Calculated values of ionisation energy, minimum direct gap, mean nearest-neighbour distance and surface energy are given below for 17 films that contain germanium. All calculations used r2SCAN and were run in VASP.

| crystal | crystal structure | film | ionisation energy (eV) | minimum direct gap (eV) | mean nearest-neighbour distance (Å) | surface energy (J/m²) |
|---|---|---|---|---|---|---|
| GeSnSeS(11-20) | R3m | 6.0 Å | 5.08 | 1.4 | 2.4546 | 0.3 |
| MgGeN2(11-20) | R3m | 6.4 Å | 5.23 | 1.3 | 1.8432 | 1.3 |
| ZrGeO4(101) | I4_1/a | 4.4 Å | 7.29 | 3.9 | 1.7963 | 1.2 |
| CsGeCl3(11-20) | R3m | 11.6 Å | 5.91 | 3.1 | 2.5972 | 0.1 |
| Mg2Ge(111) | antifluorite | 14.7 Å | 3.32 | 1.3 | 2.7246 | 0.7 |
| ZnGeN2(11-20) | R3m | 6.4 Å | 5.72 | 1.0 | 1.8375 | 1.3 |
| Al4GeO8(001) | C2/m | 15.1 Å | 6.87 | 2.8 | 1.7830 | 1.7 |
| SiGe2C(11-20) | P3m1 | 7.1 Å | 4.82 | 0.7 | 2.0462 | 0.8 |
| MgGeO3(001) | Pnma | 9.9 Å | 7.10 | 2.5 | 1.9010 | 1.5 |
| GeC5(11-20) | P3m1 | 8.3 Å | 5.04 | 1.0 | 1.5665 | 0.8 |
| MgGeSb2(11-20) | P3m1 | 4.4 Å | 5.30 | 1.1 | 2.5978 | 0.3 |
| Sc2HfGeO7(010) | Cm | 8.8 Å | 7.00 | 4.5 | 1.8765 | 1.3 |
| TiGeO4(100) | I-4m2 | 3.7 Å | 8.49 | 4.4 | 1.8242 | 0.8 |
| GeO2(001) | P4_12_12 | 9.0 Å | 8.34 | 2.7 | 1.7176 | 1.7 |
| BaGeO3(001) | P2_12_12_1 | 6.4 Å | 5.45 | 4.3 | 1.9305 | 0.4 |
| SiGeO4(100) | Cmmm | 9.2 Å | 8.18 | 3.3 | 1.7658 | 1.5 |
| AlGeP(11-20) | P3m1 | 3.9 Å | 5.46 | 1.4 | 2.3096 | 0.9 |

On the whole, crystals with a larger mean nearest-neighbour distance have a lower surface energy. MgGeO3(001) and GeC5(11-20) are an exception: the mean nearest-neighbour distance of MgGeO3(001) is larger (1.9010 Å against 1.5665 Å), but its surface energy of 1.5 J/m² is higher than that of GeC5(11-20) (0.8 J/m²). Although the mean nearest-neighbour distance of MgGeO3(001) (1.9010 Å) is close to that of BaGeO3(001) (1.9305 Å), their surface energies differ markedly: 1.5 J/m² against 0.4 J/m². The mean nearest-neighbour distance ranges from 1.5665 Å for GeC5(11-20) to 2.7246 Å for Mg2Ge(111).